# Calculated maximum zone-centre phonon frequency without LO shift and elastic constant C44 for crystals that contain indium

We calculated the maximum zone-centre phonon frequency without LO shift and elastic constant C44 of 14 crystals that contain indium. The method was MACE-MPA-0. The program was MACE 0.3.16. The results are collected in the table below. The mean atomic mass is not a calculated result. It follows directly from the chemical formula.

```json
[
  {"crystal": "MgIn2SiO6", "structure": "P-6m2", "max. phonon at Γ, no LO shift (cm⁻¹)": 992.27, "mean atomic mass (u)": 37.8, "C44 (GPa)": 73.1},
  {"crystal": "Li2GaInS4", "structure": "I-4", "max. phonon at Γ, no LO shift (cm⁻¹)": 368.77, "mean atomic mass (u)": 40.8, "C44 (GPa)": 32.7},
  {"crystal": "InFeO3", "structure": "R32", "max. phonon at Γ, no LO shift (cm⁻¹)": 565.62, "mean atomic mass (u)": 43.7, "C44 (GPa)": 63.8},
  {"crystal": "Al2InAsP2", "structure": "P3m1", "max. phonon at Γ, no LO shift (cm⁻¹)": 429.19, "mean atomic mass (u)": 50.9, "C44 (GPa)": 26.3},
  {"crystal": "KInS2", "structure": "I4/mcm", "max. phonon at Γ, no LO shift (cm⁻¹)": 322.47, "mean atomic mass (u)": 54.5, "C44 (GPa)": 9.2},
  {"crystal": "In5BN6", "structure": "R3", "max. phonon at Γ, no LO shift (cm⁻¹)": 611.15, "mean atomic mass (u)": 55.7, "C44 (GPa)": 50.4},
  {"crystal": "Y2InN3", "structure": "P-3m1", "max. phonon at Γ, no LO shift (cm⁻¹)": 504.20, "mean atomic mass (u)": 55.8, "C44 (GPa)": 76.0},
  {"crystal": "Mn3In2Ru3C2", "structure": "P-4m2", "max. phonon at Γ, no LO shift (cm⁻¹)": 492.40, "mean atomic mass (u)": 72.2, "C44 (GPa)": 72.3},
  {"crystal": "GaIn3As2N2", "structure": "P3m1", "max. phonon at Γ, no LO shift (cm⁻¹)": 506.35, "mean atomic mass (u)": 74.0, "C44 (GPa)": 26.8},
  {"crystal": "Li4InAu2Sn", "structure": "R3m", "max. phonon at Γ, no LO shift (cm⁻¹)": 330.81, "mean atomic mass (u)": 81.9, "C44 (GPa)": 20.4},
  {"crystal": "InPbO2", "structure": "P4/mmm", "max. phonon at Γ, no LO shift (cm⁻¹)": 111.18, "mean atomic mass (u)": 88.5, "C44 (GPa)": 25.0},
  {"crystal": "Ga2In3Sb4As", "structure": "R3m", "max. phonon at Γ, no LO shift (cm⁻¹)": 222.97, "mean atomic mass (u)": 104.6, "C44 (GPa)": 16.8},
  {"crystal": "LaIn6", "structure": "P4/nbm", "max. phonon at Γ, no LO shift (cm⁻¹)": 168.77, "mean atomic mass (u)": 118.3, "C44 (GPa)": 10.9},
  {"crystal": "InAu6Sn", "structure": "P-6m2", "max. phonon at Γ, no LO shift (cm⁻¹)": 132.07, "mean atomic mass (u)": 176.9, "C44 (GPa)": 7.3}
]
```

The maximum zone-centre phonon frequency without LO shift is highest for MgIn2SiO6. Its value is 992.27 cm⁻¹. The maximum zone-centre phonon frequency without LO shift is lowest for InPbO2. Its value is 111.18 cm⁻¹. Now compare the elastic constant C44 with the maximum zone-centre phonon frequency without LO shift. Crystals with a higher elastic constant C44 mostly have a higher maximum zone-centre phonon frequency without LO shift as well. This is a tendency, not a strict rule.

Not every crystal follows this trend. Compare InPbO2 with KInS2. InPbO2 has the higher elastic constant C44 of the two, 25.0 GPa against 9.2 GPa. Yet its maximum zone-centre phonon frequency without LO shift is lower, 111.18 cm⁻¹ against 322.47 cm⁻¹. Here is one more case that does not follow the tendency. It concerns Y2InN3 and In5BN6. Y2InN3 has a higher elastic constant C44 than In5BN6 (76.0 GPa and 50.4 GPa). But Y2InN3 has a lower maximum zone-centre phonon frequency without LO shift (504.20 cm⁻¹ and 611.15 cm⁻¹). A similar elastic constant C44 does not mean a similar maximum zone-centre phonon frequency without LO shift. MgIn2SiO6 has 73.1 GPa and Mn3In2Ru3C2 has 72.3 GPa. Yet their maximum zone-centre phonon frequency without LO shift values are 992.27 cm⁻¹ and 492.40 cm⁻¹.